For 18 crystals that contain selenium, the density and volume per atom were calculated with CHGNet 0.3.0+D3(BJ) using the chgnet package, and the results are given in the following table. The mean atomic mass did not come from the calculations. It was obtained directly from the formula of each crystal.

```
crystal      structure  density (g/cm³)  volume per atom (Å³)  mean atomic mass (u)
MoSeS             Pnma              6.2                18.512                 68.99
In4SeS5             C2              5.1                22.797                 69.86
Ga2In6Se5S3       P3m1              5.2                26.345                 82.46
Zr3Se2S4           P-1              4.4                23.265                 62.21
Ga4In4Se7S          Pm              5.3                25.722                 82.69
MoSeS           P6_3mc              6.2                18.397                 68.99
Mo2Se3S           P3m1              6.7                19.091                 76.81
Mo2Te3Se          P3m1              7.8                23.152                108.95
HfSe2         P4_2/nmc              8.2                22.606                112.14
GaSe            P6_3mc              5.2                23.834                 74.35
Cd2SeS           P-4m2              5.2                26.894                 83.96
W3MoSe8           Imm2              8.9                19.964                106.60
HfSe2        CdI2 type              7.8                23.880                112.14
ZrHfTeSeS2          Pm              6.2                24.298                 90.07
MoSeS               Pm              6.2                18.451                 68.99
Ga2TeSe            R3m              5.4                26.374                 86.50
Mg2SeS            P3m1              2.8                23.953                 39.91
ZnHgSeS           P3m1              6.5                24.208                 94.25
```

The highest density in the table was that of W3MoSe8 (8.9 g/cm³), and the lowest was that of Mg2SeS (2.8 g/cm³). On the whole, where the mean atomic mass was higher, the density was higher too.

One exception was Cd2SeS, whose mean atomic mass of 83.96 u was higher than the 68.99 u of MoSeS (Pnma), while its density, 5.2 g/cm³, was lower than that of MoSeS (Pnma), 6.2 g/cm³. Although the atoms of Cd2SeS were heavier on average, Cd2SeS was less dense than MoSeS (Pnma). This was because each atom occupied more volume, 26.894 Å³ compared with 18.512 Å³. Another such case was found for Ga2In6Se5S3 and MoSeS (P6_3mc). Of the two, Ga2In6Se5S3 had the higher mean atomic mass, at 82.46 u compared with 68.99 u for MoSeS (P6_3mc), but its density was lower, at 5.2 g/cm³ against 6.2 g/cm³. Despite its heavier atoms, Ga2In6Se5S3 had a lower density than MoSeS (P6_3mc). This followed entirely from the space they occupied: the volume per atom was 26.345 Å³ for Ga2In6Se5S3 and 18.397 Å³ for MoSeS (P6_3mc). Splitting the table gave a mean density of 5.5 g/cm³ for the 12 crystals that contain sulfur and of 7.2 g/cm³ for the others.